Maximum shift of a host atom, defect formation energy, maximum atomic spin moment and maximum gap near the Fermi level of gallium vacancies

I ran PBEsol calculations in VASP for 14 gallium vacancies and collected their maximum shift of a host atom, defect formation energy, maximum atomic spin moment and maximum gap near the Fermi level in the table below.

| crystal | crystal structure | defect | max. shift of a host atom (Å) | defect formation energy (eV) | max. spin moment of an atom (μB) | max. gap near the Fermi level (eV) |
|---|---|---|---|---|---|---|
| AlGa2AsP2 | Imm2 | Ga vacancy (next to 4 P), cell of 29 atoms | 0.174 | 4.411 | 0.1 | 1.23 |
| Ga2CdGeN4 | I-4 | Ga vacancy (site 1 of 2), cell of 31 atoms | 0.340 | 6.952 | 0.2 | 0.44 |
| LaGaO3 | R-3c | Ga vacancy, cell of 29 atoms | 0.241 | 8.870 | 0.3 | 3.79 |
| Ga2CdO4 | spinel | Ga vacancy, cell of 27 atoms | 0.280 | 9.054 | 0.4 | 1.37 |
| Sc2GaInO6 | R3 | Ga vacancy, cell of 39 atoms | 0.326 | 9.469 | 0.4 | 3.18 |
| AlGaO3 | R-3 | Ga vacancy, cell of 39 atoms | 0.182 | 9.199 | 0.4 | 3.90 |
| MgScGaO4 | Imma | Ga vacancy, cell of 27 atoms | 0.327 | 8.925 | 0.4 | 2.92 |
| GaInN2 | Pmc2_1 | Ga vacancy, cell of 31 atoms | 0.299 | 7.576 | 0.4 | 0.34 |
| AlGa5N6 | Cm | Ga vacancy (site 4 of 5), cell of 35 atoms | 0.200 | 7.564 | 0.4 | 1.62 |
| GaN | wurtzite | Ga vacancy, cell of 35 atoms | 0.212 | 7.542 | 0.4 | 1.38 |
| Ga5InN6 | R3 | Ga vacancy (site 2 of 3), cell of 23 atoms | 0.203 | 7.617 | 0.5 | 0.63 |
| ScGa3O6 | Cm | Ga vacancy (site 2 of 3), cell of 29 atoms | 0.331 | 8.863 | 0.5 | 2.28 |
| AlGa3O6 | Cm | Ga vacancy (site 3 of 3), cell of 29 atoms | 0.204 | 9.544 | 0.6 | 2.53 |
| Al2Ga2GeO8 | Cm | Ga vacancy (4-fold site), cell of 25 atoms | 0.248 | 9.498 | 0.6 | 2.83 |

No crystal in the table exceeds the Ga vacancy in AlGaO3 in maximum gap near the Fermi level (3.90 eV), and none falls below the Ga vacancy in GaInN2 (0.34 eV). In general, a higher defect formation energy goes with a larger maximum gap near the Fermi level in this set, with some exceptions. An example against the trend: the Ga vacancy in AlGa3O6 has a higher defect formation energy than the Ga vacancy in LaGaO3, 9.544 eV compared with 8.870 eV, and still a smaller maximum gap near the Fermi level, 2.53 eV compared with 3.79 eV. For the defects, which are neutral, the energies assume exchange of atoms with the pure elements.